## Density of states near the Fermi level and distance to the site's neighbours of point defects in crystals that contain hafnium

The table listed the density of states near the Fermi level and distance to the site's neighbours of 10 point defects in crystals that contain hafnium, calculated with r2SCAN+rVV10 in VASP.

| crystal | crystal structure | defect | DOS within 0.4 eV of the Fermi level (states/eV per atom) | mean distance to neighbours (Å) |
|---|---|---|---|---|
| HfTe2 | CdI2 type | 25% Ta, −2.4% biaxial strain in the (0001) plane | 0.343 | 2.816 |
| Hf2TiNbN4 | Pmn2_1 | 25% Na | 0.243 | 2.299 |
| HfC | rock salt | 12.5% F | 0.215 | 2.413 |
| Hf3Ti2N5 | Immm | 20% C | 0.330 | 2.183 |
| HfPtSe4 | P-3m1 | 25% Sb | 0.407 | 2.632 |
| Zr2HfTi2N5 | R3m | 20% S | 0.437 | 2.601 |
| HfNbS4 | P-3m1 | 25% Bi | 0.393 | 3.030 |
| Hf2SnC | P6_3/mmc | 25% Y | 0.324 | 2.451 |
| HfGe | P-3m1 | 25% As | 0.652 | 2.515 |
| Hf2Au | I4/mmm | 25% Nb | 0.732 | 3.037 |

- The distance to the site's neighbours ranged from 2.183 Å for Hf3Ti2N5 with 20% C to 3.037 Å for Hf2Au with 25% Nb.
- Crystals with a larger distance to the site's neighbours tended to have a higher density of states near the Fermi level as well.
- The tendency did not hold for HfTe2 with 25% Ta and HfGe with 25% As. With a larger distance to the site's neighbours (2.816 Å against 2.515 Å), HfTe2 with 25% Ta nevertheless had the lower density of states near the Fermi level of the two (0.343 states/eV per atom against 0.652 states/eV per atom).
- For HfNbS4 with 25% Bi the distance to the site's neighbours came to 3.030 Å and for Hf2Au with 25% Nb to 3.037 Å, almost the same, yet the density of states near the Fermi level was 0.393 states/eV per atom for HfNbS4 with 25% Bi and 0.732 states/eV per atom for Hf2Au with 25% Nb.
- Taken separately, the 3 crystals that contain titanium averaged 2.361 Å in distance to the site's neighbours, while the others averaged 2.699 Å.